Crystals that contain bismuth: density of states near the Fermi level and net spin moment per atom

PW91 calculations performed in FLEUR provide the density of states near the Fermi level and net spin moment per atom of the 8 crystals that contain bismuth collected here. The crystal structures used here had previously been relaxed with PBEsol. Of the quantities in the table, the mean atomic mass alone is fixed by the formula and is not a calculated result.

```
crystal            structure  mean atomic mass (u)  DOS within 0.2 eV of the Fermi level (states/eV per atom)  net moment per atom (μB)
TiFe2BiO6                 R3                  46.5                                                       0.73                      0.01
BiFeO3                   R3m                  62.6                                                       0.57                      0.63
BiFeO3      cubic perovskite                  62.6                                                       0.54                      0.54
MgMnBi          half-Heusler                  96.1                                                       0.88                      1.23
Zr2FeBiTe2             P-4m2                 117.1                                                       0.77                      0.33
SrMnPbBi              I4/mmm                 139.7                                                       0.88                      0.97
SrFePbBi              I4/mmm                 139.9                                                       1.04                      0.63
SmBi               rock salt                 179.7                                                       5.86                      2.72
```

A higher mean atomic mass is, for most entries, accompanied by a higher density of states near the Fermi level. The trend does not hold for BiFeO3 (cubic perovskite) and TiFe2BiO6. Although the mean atomic mass of BiFeO3 (cubic perovskite), 62.6 u, is higher than that of TiFe2BiO6, 46.5 u, the density of states near the Fermi level of BiFeO3 (cubic perovskite) (0.54 states/eV per atom) is lower than that of TiFe2BiO6 (0.73 states/eV per atom). Among these crystals, SmBi has the highest density of states near the Fermi level (5.86 states/eV per atom) and BiFeO3 (cubic perovskite) the lowest density of states near the Fermi level (0.54 states/eV per atom).